# Crystals of four elements compared by minimum direct gaps

The values below are calculated with revTPSS in VASP and cover the minimum direct gaps of 11 crystals of four elements. The structures come from a prior relaxation with HSE06. The mean atomic mass is fixed by the formula and needs no calculation.

| crystal | structure | minimum direct gap (eV) | mean atomic mass (u) |
|---|---|---|---|
| LaAlAg2O4 | C2/m | 1.7 | 55.7 |
| LaAlAu2O4 | C2/m | 1.5 | 78.0 |
| ZrTi2SiO8 | Cmmm | 2.0 | 28.6 |
| Ba2ScAl3O8 | P3 | 4.2 | 37.8 |
| CsRbPb2Br6 | P4/mmm | 1.8 | 111.2 |
| ZrHfTi2O8 | Cmmm | 2.4 | 41.1 |
| Ba2Al3GaO8 | P3 | 4.2 | 39.5 |
| Ba2Sc3GaO8 | P3 | 3.7 | 43.4 |
| ZrTi2GeO8 | Cmmm | 2.1 | 32.3 |
| Ba2GaIn3O8 | P3 | 1.9 | 58.3 |
| Ba2AgSbO6 | I4/m | 1.2 | 60.0 |

Separating the 3 crystals that contain gallium from the rest gives mean values of minimum direct gap of 3.3 eV and 2.1 eV, respectively. The mean atomic mass mostly decreases as the minimum direct gap increases: a larger minimum direct gap usually comes with a lower mean atomic mass. The tendency does not hold for Ba2Al3GaO8 and ZrTi2SiO8. With a minimum direct gap of 4.2 eV, Ba2Al3GaO8 exceeds ZrTi2SiO8 (2.0 eV) in this respect, but its mean atomic mass of 39.5 u is higher than that of ZrTi2SiO8, which is 28.6 u.

The results do not reveal which of these crystals can be produced. Several of them remain purely theoretical.